Mean nearest-neighbour distance and maximum zone-centre phonon frequency without LO shift across crystals of three elements

Below you'll find 19 crystals of three elements with their mean nearest-neighbour distance and maximum zone-centre phonon frequency without LO shift. These are calculated values. The method was PET-MAD-S 1.6, run in UPET.

```
crystal           mean nearest-neighbour distance (Å)  max. phonon at Γ, no LO shift (cm⁻¹)
Rb4PCl (P-6m2)                                   3.36                                167.40
SrGa2In2 (Imm2)                                  2.86                                200.80
NbV3Rh12 (Im-3m)                                 2.66                                250.03
Au2PbSb2 (Cmcm)                                  2.64                                216.55
Ag2BrF (Amm2)                                    2.60                                181.08
Zr5Hf3Si8 (Pm)                                   2.57                                405.32
YRh2Si2 (I4/mmm)                                 2.53                                433.54
Rb2CaH4 (I4/mmm)                                 2.45                               1168.77
YNi2Si2 (I4/mmm)                                 2.44                                368.75
ZrMoSe5 (I4mm)                                   2.42                                291.51
GaBSb2 (R3m)                                     2.38                                545.36
YScN2 (R-3m)                                     2.33                                597.88
CsW2C6 (Fd-3m)                                   2.26                                936.93
TaSiB2 (R-3m)                                    2.20                                576.36
WMo3N4 (Fmm2)                                    2.17                                551.59
AlBP2 (R3m)                                      2.08                                711.67
MgSnN2 (P3m1)                                    2.05                                685.09
W3MoO12 (P4mm)                                   1.81                               1032.41
WMoO6 (P4/n)                                     1.80                               1011.18
```

Crystals with a larger mean nearest-neighbour distance mostly have a lower maximum zone-centre phonon frequency without LO shift. It is a tendency, not a strict rule. Rb2CaH4 and WMo3N4 go against this. Rb2CaH4 has the larger mean nearest-neighbour distance, 2.45 Å against 2.17 Å. Yet its maximum zone-centre phonon frequency without LO shift is higher, 1168.77 cm⁻¹ against 551.59 cm⁻¹. Rb2CaH4 has a mean nearest-neighbour distance of 2.45 Å and ZrMoSe5 one of 2.42 Å, nearly the same. The maximum zone-centre phonon frequency without LO shift is 1168.77 cm⁻¹ for Rb2CaH4 but 291.51 cm⁻¹ for ZrMoSe5. Rb2CaH4 comes out with the highest maximum zone-centre phonon frequency without LO shift, 1168.77 cm⁻¹. At the other end is Rb4PCl, with 167.40 cm⁻¹.